Below you'll find the minimum optical phonon frequency, longitudinal speed of sound and mean nearest-neighbour distance of 11 crystals of three elements. Everything was calculated in MACE 0.3.16 at the MACE-MPA-0 level.

| crystal | min. optical phonon at Γ (cm⁻¹) | longitudinal speed of sound (km/s) | mean nearest-neighbour distance (Å) |
|---|---|---|---|
| Si4Ge7Sn3 (R3m) | 29 | 4.64 | 2.47 |
| Al2Os6C (P4/mmm) | −63 | 4.80 | 2.32 |
| GaInP2 (P-4m2) | 80 | 5.34 | 2.47 |
| Ta2Al5Ru (P4/mmm) | −29 | 5.61 | 2.69 |
| Ga5In3N8 (Pm) | 92 | 5.92 | 2.00 |
| HfWO4 (P4/mmm) | −38 | 6.10 | 2.19 |
| Al3As2P (Imm2) | 103 | 6.61 | 2.41 |
| Ta3AlC4 (C2/m) | 96 | 6.83 | 2.19 |
| ZrGeO4 (P4/nbm) | 141 | 7.31 | 1.88 |
| TaVC2 (P4/mmm) | 160 | 7.51 | 2.17 |
| MoTeO6 (P4mm) | −99 | 7.59 | 1.88 |

Longitudinal speed of sound and mean nearest-neighbour distance mostly pull in opposite directions in this table. It doesn't hold for Ta3AlC4 compared with Ga5In3N8. Its longitudinal speed of sound is higher (6.83 km/s against 5.92 km/s), yet its mean nearest-neighbour distance, at 2.19 Å, is larger than that of Ga5In3N8, at 2.00 Å. Likewise, for Ta2Al5Ru and Al2Os6C the longitudinal speed of sound is higher for Ta2Al5Ru (5.61 km/s vs. 4.80 km/s), while the mean nearest-neighbour distance of Ta2Al5Ru is larger, 2.69 Å against 2.32 Å.

The convention in the table is simple: imaginary frequencies are shown as negative values. One of those is enough to say the structure isn't stable in this arrangement.